Below you'll find density, mean nearest-neighbour distance and electron–phonon coupling constant for 8 crystals of space group P4/nmm. These are calculated values. I used the unnamed code with PBEsol.

| crystal | density (g/cm³) | mean nearest-neighbour distance (Å) | electron–phonon coupling λ |
|---|---|---|---|
| TaSiSb | 10.24 | 2.6854 | 0.152 |
| ZrInN2 | 7.93 | 2.2769 | 0.561 |
| TaSiAs | 9.94 | 2.5945 | 0.234 |
| ScHfN2 | 9.29 | 2.2028 | 0.415 |
| LuNiBC | 9.57 | 1.8425 | 0.268 |
| TiTaC2 | 10.01 | 2.1357 | 0.400 |
| ScTiN2 | 4.94 | 2.1069 | 0.608 |
| TaSiP | 8.97 | 2.5355 | 0.253 |

The electron–phonon coupling constant ranges from 0.152 for TaSiSb to 0.608 for ScTiN2. If you sort by density, the electron–phonon coupling constant mostly drops as you go. A higher density tends to mean a smaller electron–phonon coupling constant.

Compare TiTaC2 with TaSiP. TiTaC2 has a higher density (10.01 g/cm³ against 8.97 g/cm³). Its electron–phonon coupling constant, though, is larger: 0.400 against 0.253. I split the table. The 3 crystals that contain nitrogen average 0.528 in electron–phonon coupling constant. The remaining ones average 0.261.